Below are calculated values of the Fermi velocity, density and net spin moment per atom for 13 crystals of space group P3m1. The method throughout was PBEsol, run in Quantum ESPRESSO.

\begin{tabular}{lrrr}
\hline
crystal & mean Fermi velocity (×10⁵ m/s) & density (g/cm³) & net moment per atom (μB) \\
\hline
Mn2SeS & 1.704 & 3.990 & 2.5 \\
AlCoCu & 2.539 & 6.936 & 0.4 \\
CrCuTeSe & 3.368 & 7.159 & 0.8 \\
CrCoTeSe & 2.541 & 7.442 & 1.2 \\
CrFeTeSe & 3.004 & 7.629 & 1.0 \\
CrMoN2 & 2.585 & 8.252 & 0.4 \\
FeCoNi & 2.524 & 9.006 & 1.6 \\
MnCoNi2 & 2.534 & 9.342 & 0.5 \\
CoNi2Cu & 2.701 & 9.377 & 0.7 \\
CoNiCu & 3.123 & 9.399 & 0.7 \\
CoAg & 4.948 & 10.121 & 0.8 \\
CoCuRu & 2.931 & 10.384 & 0.0 \\
MnCoPt2 & 2.870 & 15.354 & 1.5 \\
\hline
\end{tabular}

The net spin moment per atom is largest for Mn2SeS (2.5 μB) and smallest for CoCuRu (0.0 μB). Sorting by net spin moment per atom does not bring the Fermi velocity into any recognisable order here. Mean net spin moment per atom: 1.5 μB for the 3 crystals that contain manganese, 0.8 μB for all the others.